Crystals that contain titanium and their density and mean nearest-neighbour distance

We have now calculated the density and mean nearest-neighbour distance for 12 crystals that contain titanium, using PET-OMat-S in UPET 0.3.1, and the results are collected in the table.

| crystal | structure | density (g/cm³) | mean nearest-neighbour distance (Å) |
|---|---|---|---|
| TiNi4W | C2/m | 10.5 | 2.5494 |
| TiTaAlC | P6_3mc | 7.8 | 2.3207 |
| TiNb4N5 | C2/m | 7.5 | 2.1639 |
| TiCrMo2N4 | P2/m | 7.5 | 2.0970 |
| HfTiSi2Ge2 | C2 | 7.3 | 2.6387 |
| Hf3TiO8 | C222 | 7.3 | 2.0177 |
| TiZn2 | I4/mmm | 6.5 | 2.7338 |
| ZrTiN2 | Pmmn | 6.4 | 2.1855 |
| ZrTi2PdSi4 | Pm | 5.4 | 2.5073 |
| Ti2O3 | Pnma | 5.2 | 2.0630 |
| Ti2CrAl12Mo | P4/mmm | 3.9 | 2.6958 |
| TiVCl2F6 | Fm-3m | 3.5 | 2.1452 |

TiNi4W comes out on top for density with 10.5 g/cm³, while TiVCl2F6 sits at the bottom with 3.5 g/cm³. Knowing the density of a crystal in this table tells us little about its mean nearest-neighbour distance.